Calculated density of states near the Fermi level and substitution energy for rhenium-doped crystals

We calculate the density of states near the Fermi level and substitution energy of 7 rhenium-doped crystals with r2SCAN, running VASP 6.6.1, and collect the results in this table.

| crystal | crystal structure | defect | DOS within 0.4 eV of the Fermi level (states/eV per atom) | substitution energy (eV) |
|---|---|---|---|---|
| NbN | WC type | Re-doped, cell of 36 atoms | 0.1 | 3.266 |
| HfN | rock salt | Re-doped, cell of 32 atoms | 0.3 | 4.928 |
| MoP | WC type | Re-doped, cell of 36 atoms | 0.4 | 0.783 |
| Nb3Mo13 | Pm-3m | Re-doped, cell of 32 atoms | 0.5 | -0.118 |
| Ir3W | P6_3/mmc | Re-doped, cell of 24 atoms | 0.6 | 0.948 |
| Mo | bcc | Re-doped, cell of 32 atoms | 0.6 | 0.020 |
| Mn2Al | I4/mmm | Re-doped, cell of 27 atoms | 0.8 | -0.225 |

The table's highest substitution energy belongs to Re-doped HfN (4.928 eV), its lowest to Re-doped Mn2Al (-0.225 eV). In most cases, a crystal whose substitution energy is higher has a lower density of states near the Fermi level. Compare Re-doped Ir3W with Re-doped Nb3Mo13: Re-doped Ir3W has a higher substitution energy (0.948 eV against -0.118 eV), and still its density of states near the Fermi level is higher (0.6 states/eV per atom against 0.5 states/eV per atom). The defects are neutral, and their energies refer to atoms exchanged with the pure elements.